Listed below are 9 crystals that contain lutetium together with their refractive index, band gap and volume per atom. Each value comes from a calculation with r2SCAN in the unnamed plane-wave code.

\begin{tabular}{lrrrr}
\hline
crystal & structure & long-wavelength refractive index & band gap (eV) & volume per atom (Å³) \\
\hline
LuYF6 & P2/m & 1.520 & 7.53 & 14.2 \\
LuY2ScO6 & Cm & 1.984 & 4.50 & 14.1 \\
LuVO4 & I4\_1/amd & 2.035 & 3.32 & 12.7 \\
Lu3YO6 & Cm & 2.049 & 4.68 & 12.9 \\
LuYSc2O6 & Imm2 & 2.085 & 4.02 & 12.4 \\
LuTaO4 & P2/c & 2.098 & 4.63 & 11.9 \\
LuTa2InO8 & P2 & 2.101 & 4.20 & 12.3 \\
KLuS2 & R-3m & 2.128 & 2.70 & 24.7 \\
Lu2S3 & R-3c & 2.406 & 2.85 & 23.7 \\
\hline
\end{tabular}

The band gap ranges from 2.70 eV for KLuS2 to 7.53 eV for LuYF6. In most cases, a larger band gap goes together with a lower refractive index. Compare LuTaO4 and LuVO4: the band gap is larger for LuTaO4 (4.63 eV as opposed to 3.32 eV), yet the refractive index of LuTaO4 is higher, at 2.098 against 2.035. The same departure from the tendency is seen for Lu3YO6 relative to LuY2ScO6. Lu3YO6 has a larger band gap, 4.68 eV as opposed to 4.50 eV. Its refractive index is nevertheless higher, at 2.049 compared with 1.984 for LuY2ScO6. Splitting the table by whether the crystals contain yttrium gives 4 crystals with a mean band gap of 5.18 eV, and a mean of 3.54 eV for the rest.